Calculated effective hole mass and minimum direct gap for crystals that contain lanthanum

Below you find the effective hole mass and minimum direct gap for 13 crystals that contain lanthanum. The numbers are calculated values. We used PBEsol in CP2K. The crystal structures were relaxed beforehand with a different method, r2SCAN. The mean atomic mass is not a calculated result. It follows from the formula.

| crystal | structure | hole mass (mₑ) | minimum direct gap (eV) | mean atomic mass (u) |
|---|---|---|---|---|
| LaLuO3 | R-3c | 0.9 | 3.67 | 72.38 |
| LaYAl2O6 | P-3m1 | 1.5 | 3.67 | 37.78 |
| LaLuGa2O6 | I-42m | 0.9 | 3.64 | 54.93 |
| LaScAl2O6 | P-3m1 | 1.5 | 3.60 | 33.38 |
| LaScGa2O6 | I-42m | 1.0 | 3.11 | 41.93 |
| LaScO3 | C2/m | 1.6 | 3.07 | 46.37 |
| La3NbO7 | Cmcm | 2.0 | 3.05 | 56.51 |
| LaTiAlPbO6 | F-43m | 0.9 | 2.75 | 51.70 |
| LaHfNO2 | I2_12_12_1 | 1.2 | 2.72 | 72.68 |
| LaAl2BiO6 | R32 | 1.7 | 2.59 | 49.78 |
| LaZrNO2 | I2_12_12_1 | 1.2 | 2.46 | 55.23 |
| LaNbO4 | P-4m2 | 6.1 | 2.06 | 49.30 |
| LaTiNO2 | Pmma | 0.4 | 0.70 | 46.56 |

Here is a pair with almost the same minimum direct gap: LaLuO3 at 3.67 eV, LaLuGa2O6 at 3.64 eV. The mean atomic mass tells them apart. It is 72.38 u for LaLuO3 and 54.93 u for LaLuGa2O6. There is no clear link between the minimum direct gap and the mean atomic mass here. The mean minimum direct gap is 1.96 eV for the 3 crystals that contain nitrogen. It is 3.12 eV for all the others. Some of these crystals exist only on paper. Calculations of this kind cannot show which of them can be made.